This table gives the density and lattice parameter a of 8 crystals of space group Pmm2 that contain sulfur. The figures were calculated, using PBE+D3(BJ) within the unnamed code. The mean atomic mass in the table is not a calculated result. It follows directly from the chemical formula.

```
crystal  mean atomic mass (u)  density (g/cm³)  a (Å)
W3MoS8                   75.3              7.2  3.153
NbW3S8                   75.1              7.1  3.193
VW3S8                    71.6              6.9  3.152
WMo3S8                   60.7              5.8  3.151
TaMo3S8                  60.4              5.7  3.191
TaVS5                    56.0              3.9  4.222
NbMo3S8                  53.1              5.0  3.190
VMo3S8                   49.6              4.9  3.148
```

For the lattice parameter a, the extremes are TaVS5 (4.222 Å) and VMo3S8 (3.148 Å), the former being the largest and the latter the smallest. In this table there is no clear relation between the mean atomic mass and the lattice parameter a. The mean lattice parameter a is 3.167 Å among the 5 crystals that contain molybdenum and 3.522 Å among those that do not. Down the group, the lattice parameter a climbs steadily: VMo3S8 3.148 Å, NbMo3S8 3.190 Å, TaMo3S8 3.191 Å.